Calculated Poisson's ratio, effective electron mass and Debye temperature of crystals that contain oxygen

The table lists the Poisson's ratio, effective electron mass and Debye temperature of 9 crystals that contain oxygen, calculated with PBE in the unnamed plane-wave code.

| crystal | Poisson's ratio | electron mass (mₑ) | elastic Debye temperature (K) |
|---|---|---|---|
| MgZnO2 (P-4m2) | 0.339 | 0.262 | 472.41 |
| CaAlGa3O7 (P1) | 0.336 | 0.382 | 435.72 |
| Y3GaO6 (R3) | 0.319 | 0.459 | 460.92 |
| Hf2AlCuO6 (R3) | 0.335 | 0.500 | 417.52 |
| SnSiO4 (C222_1) | 0.040 | 0.579 | 284.70 |
| CaZr2PbO6 (Cmmm) | 0.267 | 0.672 | 497.84 |
| Li2NbBiO6 (R-3) | 0.240 | 0.740 | 518.72 |
| HfTi2Pb3O9 (P4mm) | 0.277 | 0.967 | 269.81 |
| La4Zr3HfO14 (R-3m) | 0.274 | 1.075 | 492.50 |

MgZnO2 has the highest Poisson's ratio in the table, 0.339, and SnSiO4 the lowest, 0.040. Crystals with a higher Poisson's ratio mostly have a smaller effective electron mass. The trend fails for HfTi2Pb3O9 against SnSiO4. With the higher Poisson's ratio (0.277 against 0.040), HfTi2Pb3O9 has the larger effective electron mass (0.967 mₑ against 0.579 mₑ). La4Zr3HfO14 is another exception: its Poisson's ratio is higher than that of Li2NbBiO6 (0.274 against 0.240), yet its effective electron mass of 1.075 mₑ is larger than the 0.740 mₑ of Li2NbBiO6.